Selected crystals that contain rubidium: calculated minimum direct gaps

Values of minimum direct gaps are given for 10 crystals that contain rubidium. They were obtained from PBE calculations run in GPAW 26.7.0. Crystal structures were relaxed beforehand with r2SCAN. Mean atomic mass: computed from the formula, independent of the calculations.

```
crystal	structure	mean atomic mass (u)	minimum direct gap (eV)
CsRbZrF6	P-3m1	47.07	6.978
Rb2TiCl6	Fm-3m	47.94	2.168
RbO	Immm	50.73	1.984
Rb2LiVS4	Fddd	44.63	1.584
Rb2ZrCl6	Fm-3m	52.76	3.572
CsRbSiI5Br	Imm2	106.76	0.312
Rb2SnBr6	Fm-3m	85.45	1.296
Rb3TaO8	I-42m	47.11	3.397
Rb3AuO	Pm-3m	93.87	0.249
RbInTe2	I4/mcm	113.87	1.402
```

A higher mean atomic mass mostly goes with a smaller minimum direct gap in these crystals. An exception is Rb2ZrCl6: its mean atomic mass is higher than that of Rb2LiVS4 (52.76 u against 44.63 u), yet its minimum direct gap is larger (3.572 eV against 1.584 eV). No crystal in the table exceeds CsRbZrF6 in minimum direct gap (6.978 eV), and none falls below Rb3AuO (0.249 eV).